## Results for crystals of three elements: maximum atomic spin moment, density of states near the Fermi level and degree of spin polarisation near the Fermi level

The following table gives calculated values for 10 crystals of three elements: the maximum atomic spin moment, density of states near the Fermi level and degree of spin polarisation near the Fermi level, obtained with r2SCAN in VASP. All crystal structures had first been relaxed with PBEsol, and the calculations start from these. Note on the mass column: these values follow from the formulas and are not calculated results.

| crystal | structure | max. spin moment of an atom (μB) | mean atomic mass (u) | DOS within 0.2 eV of the Fermi level (states/eV per atom) | degree of spin polarisation (%) |
|---|---|---|---|---|---|
| GaCoRe2 | Heusler | 1.47 | 125 | 1.1 | 50 |
| CoNiPt2 | I-4m2 | 2.07 | 127 | 0.9 | 64 |
| Ti2Te2O | P-6m2 | 1.07 | 73 | 0.7 | 69 |
| AlFe3Co2 | P4/mmm | 2.94 | 52 | 0.7 | 56 |
| GaFe3O | Pm-3m | 2.35 | 51 | 0.6 | 23 |
| Nb2Co3Pt3 | P-4m2 | 1.04 | 118 | 0.5 | 17 |
| NiMoSi | half-Heusler | 1.40 | 61 | 0.5 | 33 |
| MgCuO2 | Pmn2_1 | 0.63 | 30 | 0.4 | 96 |
| Li2VSe2 | P-4m2 | 2.57 | 45 | 0.3 | 100 |
| NbVO4 | P-4m2 | 1.81 | 35 | 0.1 | 72 |

Comparing the density of states near the Fermi level with the maximum atomic spin moment, no clear pattern appears in these data.